Calculated density of states near the Fermi level, surface energy, mean nearest-neighbour distance and work function for films with (110) faces

Calculations with PBEsol in GPAW provide the density of states near the Fermi level, surface energy, mean nearest-neighbour distance and work function of the 8 films with (110) faces compiled below.

| crystal | crystal structure | film | DOS within 0.2 eV of the Fermi level (states/eV per atom) | surface energy (J/m²) | mean nearest-neighbour distance (Å) | work function (eV) |
|---|---|---|---|---|---|---|
| Li2InAg(110) | F-43m | 4.6 Å | 0.471 | 0.81 | 2.71 | 3.5 |
| MgNi(110) | CsCl type | 12.8 Å | 0.532 | 1.32 | 2.57 | 4.0 |
| MnZn2Au(110) | P4/mmm | 7.8 Å | 0.581 | 1.47 | 2.63 | 4.7 |
| ScVGe4(110) | F222 | 4.3 Å | 0.633 | 1.14 | 2.57 | 4.2 |
| WMoSi3Ge(110) | P4mm | 6.8 Å | 0.670 | 2.32 | 2.54 | 4.4 |
| ScCoSn(110) | Fmmm | 6.8 Å | 0.866 | 1.33 | 2.54 | 3.6 |
| Ta(110) | bcc | 18.5 Å | 1.277 | 2.62 | 2.80 | 4.8 |
| HfCu(110) | CsCl type | 11.3 Å | 1.351 | 1.90 | 2.70 | 4.1 |

With 2.62 J/m², Ta(110) shows the highest surface energy of the crystals listed, whereas Li2InAg(110) shows the lowest surface energy, 0.81 J/m². The data show a tendency for the surface energy to be higher in crystals whose density of states near the Fermi level is higher. Comparing ScVGe4(110) with MgNi(110) gives a counterexample. The density of states near the Fermi level of ScVGe4(110) (0.633 states/eV per atom) exceeds that of MgNi(110) (0.532 states/eV per atom), while the surface energy of ScVGe4(110) (1.14 J/m²) is lower than that of MgNi(110) (1.32 J/m²).